**Maximum atomic spin moment, formation energy and band gap on the k-point mesh in a set of crystals of space group R-3m that contain oxygen**

For 11 crystals of space group R-3m that contain oxygen, the maximum atomic spin moment, formation energy and band gap on the k-point mesh given below were calculated with PBE+U using VASP. Zero stands for any gap under 0.1 eV.

```
crystal	max. spin moment of an atom (μB)	formation energy (eV/atom)	gap on the k-point mesh (eV)
CaVCo3O8	0.0	-1.89	0.6
K2VB2O6	1.1	-2.59	1.4
KCo2O3	1.3	-1.37	0.2
Zn2Co3NiO8	1.5	-1.45	0.0
Na2NiSe2O6	1.8	-1.55	4.1
Li2MgCr3O8	2.2	-2.30	1.1
Na2Mn3InO8	3.6	-1.92	0.0
Cd2FeNi3O8	4.2	-1.22	0.0
Mn3CrCu4O8	4.2	-1.58	0.0
Mn6InO8	4.4	-1.75	0.0
MnRe6Pb2O18	4.8	-1.88	0.0
```

Of all entries, MnRe6Pb2O18 has the largest maximum atomic spin moment (4.8 μB) and CaVCo3O8 has the smallest (0.0 μB). The maximum atomic spin moment and the band gap on the k-point mesh tend to move in opposite directions: a larger maximum atomic spin moment usually means a smaller band gap on the k-point mesh. The tendency does not hold for Na2NiSe2O6 and CaVCo3O8. Although Na2NiSe2O6 has the larger maximum atomic spin moment, 1.8 μB compared with 0.0 μB, its band gap on the k-point mesh of 4.1 eV is larger than the 0.6 eV of CaVCo3O8. A mean maximum atomic spin moment of 4.2 μB holds for the 4 crystals that contain manganese, against 1.7 μB for the rest.